# Results for crystals that contain hydrogen: elastic constant C44, mean nearest-neighbour distance, density of states near the Fermi level and elastic constant C12

The table lists the elastic constant C44, mean nearest-neighbour distance, density of states near the Fermi level and elastic constant C12 of 6 crystals that contain hydrogen, calculated with PW91 in SIESTA 5.4.2.

```
crystal    structure  C44 (GPa)  mean nearest-neighbour distance (Å)  DOS within 0.2 eV of the Fermi level (states/eV per atom)  C12 (GPa)
NbH2        fluorite         81                                1.975                                                       0.34      131.1
VH2         fluorite         98                                1.822                                                       0.48      122.5
LaH2        fluorite         49                                2.449                                                       0.32       48.2
Cs2AuPtH6      Fm-3m         18                                2.072                                                       0.15       34.9
GaH2F         P4/mmm         20                                1.799                                                       0.07       11.2
InH2F         P4/mmm         10                                1.973                                                       0.07       11.0
```

A higher density of states near the Fermi level generally went together with a higher elastic constant C12. VH2 was an exception when compared with NbH2. Its density of states near the Fermi level was higher, 0.48 states/eV per atom against 0.34 states/eV per atom, and yet its elastic constant C12 was lower, 122.5 GPa against 131.1 GPa.